## Formation energy and Young's modulus of crystals of four elements

Calculated formation energy and Young's modulus for 20 crystals of four elements. Method: MACE-MPA-0. Code: MACE 0.3.16.

| crystal | structure | formation energy (eV/atom) | Young's modulus (GPa) |
|---|---|---|---|
| Zr2InCoAu | Cmmm | −0.493 | 109 |
| Na6CuAgO4 | R-3 | −1.113 | 31 |
| SiGeSn2O8 | P2/m | −1.963 | 286 |
| VCoRuSi6 | I4mm | −0.274 | 167 |
| BaTiSO2 | P4/mmm | −2.487 | 157 |
| Zr2TiNbO8 | Pmmm | −3.152 | 221 |
| Na4Mg4Sb3P | Cm | −0.360 | 31 |
| Y2ScAlO6 | R-3 | −3.510 | 192 |
| Bi4TeSeO4 | C2/m | −1.064 | 73 |
| Mn2AlGaIn2 | P4mm | 0.016 | 70 |
| Ca2LiReO6 | Fm-3m | −2.378 | 114 |
| LuScAl2O6 | P2_1/c | −3.264 | 173 |
| HfTi2MoN4 | P4/mmm | −1.411 | 270 |
| HfSi2GeO8 | Pmmm | −2.595 | 344 |
| Si2GeSn3O12 | P2 | −2.032 | 49 |
| Sc2AgAuO4 | P-6m2 | −2.364 | 97 |
| PdWMoSi3 | Amm2 | −0.189 | 203 |
| MnFeNi5Pt | Immm | −0.156 | 253 |
| InCuGe2O6 | R3 | −1.517 | 149 |
| Sc2ZnSiO6 | P-6m2 | −2.790 | 91 |

For formation energy, Mn2AlGaIn2 is at the top with 0.016 eV/atom and Y2ScAlO6 at the bottom with −3.510 eV/atom. Sorting by formation energy says little about Young's modulus here. 13 crystals contain oxygen. Their mean formation energy is −2.325 eV/atom. The others average −0.410 eV/atom. Whether each of these crystals can be made is open. These calculations don't answer it, and some crystals exist only on paper.